Using VASP 6.6.1 with r2SCAN, we calculated the band gaps of 14 crystals that contain zirconium, and the results are collected in the table. Prior to these calculations, PBE was used to relax the structures. Values of mean atomic mass follow from the formula alone.

```
crystal            band gap (eV)  mean atomic mass (u)
ZrNiF6 (Fm-3m)             3.309                  33.0
ZrHfNb2WN5 (Imm2)          0.000                  70.9
ZrHf3O8 (P-42m)            4.949                  62.9
ZrHf2TiO8 (P-4m2)          2.666                  52.0
ZrCoF6 (Fm-3m)             0.000                  33.0
KLaZr2O6 (Amm2)            3.779                  45.6
ZrCrCN (R3m)               0.000                  42.3
Ba2CaZr3O9 (Amm2)          3.800                  48.8
ZrHf2TiO8 (C2/m)           2.877                  52.0
ZrCo3P2 (P6/mmm)           0.000                  55.0
Zr4TiC5 (C2/m)             0.000                  47.3
Zr2HfTiO8 (Cmmm)           2.910                  44.7
Zr5SiN8 (I-4)              1.848                  42.6
ZrNb2N3 (P-3m1)            0.000                  53.2
```

In this set, knowing the mean atomic mass of a crystal says little about its band gap.